**Films with (100) faces that contain selenium: calculated band gap, electron affinity and ionisation energy**

For 8 films with (100) faces that contain selenium, the band gap, electron affinity and ionisation energy listed here were calculated with LDA, using GPAW 26.7.0. The structures used here had been relaxed beforehand with r2SCAN.

```
crystal          crystal structure    film  band gap (eV)  electron affinity (eV)  ionisation energy (eV)
CuBiSeO(100)                P4/nmm   7.8 Å            0.4                     4.1                   4.518
GaTlSe2(100)                I4/mcm  15.9 Å            0.6                     5.4                   5.955
Li2InSbSe4(100)              I-4m2   5.6 Å            0.8                     4.3                   5.118
Cd2TeSe(100)                P4/nmm   8.3 Å            0.9                     4.1                   5.038
Pb2SeS(100)                 P4/nmm   8.6 Å            1.0                     3.8                   4.792
Mg2SeS(100)                   Pmmn   7.5 Å            1.4                     4.1                   5.494
Zn3TeSeS(100)                 Imm2   6.1 Å            1.5                     4.1                   5.526
CdSeO4(100)                 Pmn2_1  13.1 Å            2.0                     6.1                   8.160
```

At the top of the range in electron affinity stands CdSeO4(100) with 6.1 eV, while Pb2SeS(100), with 3.8 eV, sits at the bottom. Crystals with a larger electron affinity mostly have a higher ionisation energy as well. An exception appears with Li2InSbSe4(100) and Zn3TeSeS(100). Although Li2InSbSe4(100) has the larger electron affinity (4.3 eV against 4.1 eV), its ionisation energy of 5.118 eV is lower than the 5.526 eV of Zn3TeSeS(100).